# Comparison of crystals of space group P4/mmm that contain tin by density and mean nearest-neighbour distance

For 19 crystals of space group P4/mmm that contain tin, the table gives the density and mean nearest-neighbour distance. These are calculated values, obtained with MACE-MPA-0 in MACE. The mean atomic mass column is derived from the formula and is not a computed property.

| crystal | density (g/cm³) | mean atomic mass (u) | mean nearest-neighbour distance (Å) |
|---|---|---|---|
| Mg4SiSn | 2.85 | 40.67 | 2.8133 |
| MgSnTeS | 4.83 | 75.67 | 2.9135 |
| SnPbB12 | 5.18 | 32.55 | 1.8867 |
| Sr2Zr3SnO9 | 5.34 | 47.44 | 2.2669 |
| MgSnTe2 | 5.52 | 99.55 | 3.1028 |
| GeSnSe2 | 5.76 | 87.32 | 2.9272 |
| Ca2TaSnO6 | 5.86 | 47.58 | 2.1701 |
| Ti2SnPbSe6 | 6.09 | 89.55 | 2.6764 |
| Sr2RuSnO6 | 6.13 | 49.10 | 2.1815 |
| GeSnTe2 | 6.20 | 111.63 | 3.1039 |
| Zn3SnO4 | 6.43 | 47.36 | 2.1158 |
| Ba2NbSnO6 | 6.55 | 58.23 | 2.2515 |
| Ba4HfNb2SnO12 | 6.94 | 61.22 | 2.2590 |
| TiTaSn2O6 | 7.10 | 56.22 | 2.1449 |
| HfSn3O6 | 7.51 | 63.06 | 2.2191 |
| LiAg2Sn | 7.54 | 85.35 | 2.9655 |
| SrTa2SnO6 | 8.23 | 66.42 | 2.1862 |
| HfSnO4 | 9.06 | 60.20 | 2.2027 |
| AgPd2Sn | 10.42 | 109.86 | 2.8416 |

Of all entries, GeSnTe2 has the largest mean nearest-neighbour distance (3.1039 Å) and SnPbB12 has the smallest mean nearest-neighbour distance (1.8867 Å). There is a general tendency for a higher mean atomic mass to go with a larger mean nearest-neighbour distance. Do not expect it to hold for every pair. SrTa2SnO6 runs against this trend. Its mean atomic mass is higher than that of Mg4SiSn (66.42 u against 40.67 u), yet its mean nearest-neighbour distance is smaller (2.1862 Å against 2.8133 Å). A further case is HfSnO4 compared with Sr2Zr3SnO9: HfSnO4 has a higher mean atomic mass, 60.20 u against 47.44 u, but a mean nearest-neighbour distance that is smaller, 2.2027 Å against 2.2669 Å.